Calculated density of states near the Fermi level and work function for films with (100) faces

We consider 11 films with (100) faces. Their density of states near the Fermi level and work function were computed in SIESTA at the PBE level and are listed below. The geometries were not relaxed with the same method. They had been relaxed with PBEsol in advance.

```
crystal          crystal structure                    film  DOS within 0.2 eV of the Fermi level (states/eV per atom)  work function (eV)
Hf10Hg2Pd3(100)                  –  8 Å, Hg at the surface                                                       1.00                2.69
CsZr2As2(100)               I4/mmm                   6.8 Å                                                       0.64                2.91
CaMnBi2(100)                P4/nmm                   4.5 Å                                                       0.47                3.60
TiSi2(100)                    Fddd                   4.8 Å                                                       0.62                3.66
YNi2P2(100)                 I4/mmm                   7.7 Å                                                       0.51                3.75
SrCu2Sb2(100)               P4/nmm                   6.8 Å                                                       0.39                3.82
Ag3Sn(100)                    Pmmn                   4.8 Å                                                       0.47                4.25
MnAs(100)                     Pnma                   5.4 Å                                                       0.66                4.55
MoGe2(100)                    Pnma                   6.3 Å                                                       0.62                4.58
Pd2SiGe(100)                Pmn2_1                   3.4 Å                                                       0.43                4.60
AgPd3(100)                  I4/mmm                   5.8 Å                                                       1.18                4.79
```

The table gives no sign of a clear link between the density of states near the Fermi level and the work function. Among these crystals, the work function of AgPd3(100) is largest, namely 4.79 eV. That of Hf10Hg2Pd3(100) is smallest, namely 2.69 eV.